### Crystals of space group Cm compared by maximum zone-centre phonon frequency without LO shift, Young's modulus and Poisson's ratio

Given: the maximum zone-centre phonon frequency without LO shift, Young's modulus and Poisson's ratio of 14 crystals of space group Cm, as calculated with Stillinger-Weber in LAMMPS.

| crystal | max. phonon at Γ, no LO shift (cm⁻¹) | Young's modulus (GPa) | Poisson's ratio |
|---|---|---|---|
| Hg5Te3Se2 | 207 | 42.5 | 0.34 |
| Zn2CdHgTe4 | 266 | 49.7 | 0.33 |
| Zn3Cd5Te8 | 261 | 53.4 | 0.31 |
| Cd6Te5Se | 228 | 55.0 | 0.29 |
| ZnCd6Te6Se | 257 | 55.1 | 0.30 |
| Hg2SeS | 338 | 57.0 | 0.34 |
| Cd5HgTe3Se3 | 234 | 58.5 | 0.29 |
| Zn2Hg3Se2S3 | 426 | 59.6 | 0.35 |
| Zn4HgSe2S3 | 456 | 74.8 | 0.34 |
| Zn2Cd3TeSe4 | 314 | 75.3 | 0.28 |
| Zn5SeS4 | 462 | 76.9 | 0.34 |
| ZnCd3Se4 | 303 | 80.1 | 0.27 |
| Cd4TeS3 | 367 | 83.9 | 0.25 |
| Zn2CdSe2S | 432 | 86.5 | 0.29 |

Crystals with a higher maximum zone-centre phonon frequency without LO shift mostly have a higher Young's modulus. The tendency does not hold for Zn2Hg3Se2S3 against ZnCd3Se4. With a maximum zone-centre phonon frequency without LO shift of 426 cm⁻¹ against 303 cm⁻¹, Zn2Hg3Se2S3 still has a Young's modulus of 59.6 GPa, which is lower than the 80.1 GPa of ZnCd3Se4. The mean maximum zone-centre phonon frequency without LO shift is 414 cm⁻¹ among the 6 crystals that contain sulfur and 259 cm⁻¹ among the rest. Zn2Hg3Se2S3 and Zn2CdSe2S have nearly the same maximum zone-centre phonon frequency without LO shift (426 cm⁻¹ and 432 cm⁻¹), but their Young's modulus differs clearly: 59.6 GPa against 86.5 GPa.